## Calculated volume per atom and density of states near the Fermi level of crystals of four elements

For 8 crystals of four elements, the volume per atom and density of states near the Fermi level were calculated with PBEsol using GPAW, and the results are collected below. The mean atomic mass was obtained from the formula of each crystal, not calculated.

| crystal | volume per atom (Å³) | DOS within 0.2 eV of the Fermi level (states/eV per atom) | mean atomic mass (u) |
|---|---|---|---|
| BaNi2SbAs (I4mm) | 20.9 | 0.70 | 90 |
| GaInGeTe4 (I-4m2) | 28.2 | 0.52 | 110 |
| CoNi2Pt3Si3 (P3m1) | 14.0 | 0.46 | 94 |
| Ti4AlBiC2 (P-6m2) | 14.6 | 0.44 | 56 |
| NiCu4AgBi2 (Pm) | 16.1 | 0.40 | 105 |
| NiCuAg4Sn2 (Pm) | 16.5 | 0.36 | 99 |
| TiInFeCo (F-43m) | 13.3 | 0.32 | 69 |
| NaLaTa2O6 (P4/mmm) | 12.8 | 0.27 | 62 |

In most cases, the larger the volume per atom, the higher the density of states near the Fermi level. NiCuAg4Sn2 runs against this trend: its volume per atom is larger than that of CoNi2Pt3Si3 (16.5 Å³ against 14.0 Å³), yet its density of states near the Fermi level is lower (0.36 states/eV per atom against 0.46 states/eV per atom).